## Exercise: ionisation energy, minimum direct gap and electron affinity for a set of films with (11-20) faces

The ionisation energy, minimum direct gap and electron affinity of 10 films with (11-20) faces appear in the table that follows. They come from calculations with r2SCAN+D4, carried out in the unnamed plane-wave code. All geometries were taken from earlier relaxations with r2SCAN.

| crystal | crystal structure | film | ionisation energy (eV) | minimum direct gap (eV) | electron affinity (eV) |
|---|---|---|---|---|---|
| CaSb2O6(11-20) | P-31m | 10.6 Å | 7.49 | 2.509 | 4.981 |
| Be4CdSe2S3(11-20) | R3m | 5.4 Å | 6.38 | 2.895 | 3.490 |
| MgZnSe2(11-20) | P3m1 | 10.4 Å | 6.22 | 2.861 | 3.356 |
| ZnSe(11-20) | wurtzite | 8.1 Å | 6.13 | 2.687 | 3.447 |
| Al2In2P3N(11-20) | P3m1 | 7.7 Å | 5.62 | 1.469 | 4.146 |
| Cd3SeS2(11-20) | P-3m1 | 7.7 Å | 5.35 | 0.615 | 4.736 |
| HgZnTe2(11-20) | R3m | 8.9 Å | 5.33 | 1.423 | 3.905 |
| GaInAs2(11-20) | R3m | 6.2 Å | 5.20 | 0.947 | 4.568 |
| MgS2(11-20) | R-3m | 10.0 Å | 5.19 | 1.581 | 3.779 |
| GaInBiAs(11-20) | R3m | 8.8 Å | 4.63 | 0.816 | 3.815 |

Crystals with a larger minimum direct gap tend, on the whole, to have a higher ionisation energy as well. Compare MgS2(11-20) with Cd3SeS2(11-20). The minimum direct gap of MgS2(11-20) is larger (1.581 eV against 0.615 eV), while its ionisation energy is lower (5.19 eV against 5.35 eV). Comparing MgZnSe2(11-20) with CaSb2O6(11-20) gives another exception. Although MgZnSe2(11-20) has the larger minimum direct gap, at 2.861 eV against 2.509 eV, its ionisation energy of 6.22 eV is lower than the 7.49 eV found for CaSb2O6(11-20).